A table of formation energy, lattice parameter c and volume per atom for crystals of space group C2 that contain nitrogen

The table lists formation energy, lattice parameter c and volume per atom for 6 crystals of space group C2 that contain nitrogen. All values were obtained from LDA calculations in VASP 6.6.1.

```
crystal,formation energy (eV/atom),c (Å),volume per atom (Å³)
Sc2AlGa2InN6,-1.089,5.270,10.17
Si3Ge3N8,-0.866,6.542,10.25
TaNb2CN2,-1.161,4.095,10.68
Sc2AlGaIn2N6,-1.023,5.307,10.71
Ta2Nb2AsN3,-0.939,4.270,12.23
Li2S3N2O3,-0.709,6.185,12.50
```

The largest lattice parameter c in the table belongs to Si3Ge3N8 (6.542 Å), the smallest to TaNb2CN2 (4.095 Å). The data show a tendency for formation energy to be higher where lattice parameter c is larger. This does not hold for Sc2AlGa2InN6 and Ta2Nb2AsN3: Sc2AlGa2InN6 has the larger lattice parameter c (5.270 Å against 4.270 Å), but its formation energy is lower (-1.089 eV/atom against -0.939 eV/atom).

Volumes from LDA are usually slightly smaller than measured ones, so densities come out slightly too high.